# Data set of elastic constant C11 and lattice parameter a for crystals of space group P3m1 that contain sulfur

Here you will find calculated values of the elastic constant C11 and lattice parameter a for 8 crystals of space group P3m1 that contain sulfur. The calculations were done with r2SCAN+D3(BJ) in the unnamed plane-wave code.

\begin{tabular}{lrr}
\hline
crystal & C11 (GPa) & a (Å) \\
\hline
Al4TeSeS2 & 102.3 & 3.7382 \\
GeSnSe2S2 & 128.1 & 3.6256 \\
W4TeS7 & 243.1 & 3.2080 \\
Mo4TeS7 & 218.8 & 3.2107 \\
PtSnS4 & 166.1 & 3.5945 \\
Ga4TeSeS2 & 103.6 & 3.7562 \\
GeSeS & 150.6 & 3.5035 \\
In4TeSeS2 & 70.6 & 4.0251 \\
\hline
\end{tabular}

The highest elastic constant C11 in the table belongs to W4TeS7, at 243.1 GPa. The lowest belongs to In4TeSeS2, at 70.6 GPa. Looking at the lattice parameter a and the elastic constant C11 side by side, one tends to fall as the other rises. Compare PtSnS4 with GeSeS. Although PtSnS4 has the larger lattice parameter a (3.5945 Å, against 3.5035 Å for GeSeS), its elastic constant C11 of 166.1 GPa is higher than the 150.6 GPa of GeSeS. The 5 crystals that contain selenium have a mean elastic constant C11 of 111.0 GPa, and the others one of 209.3 GPa. Consider Al4TeSeS2 102.3 GPa, Ga4TeSeS2 103.6 GPa, In4TeSeS2 70.6 GPa. Here a single element moves down its group, yet the elastic constant C11 follows no single direction.

Not every crystal here is known to be makeable. Calculations like these cannot settle that, and some of the crystals exist only on paper.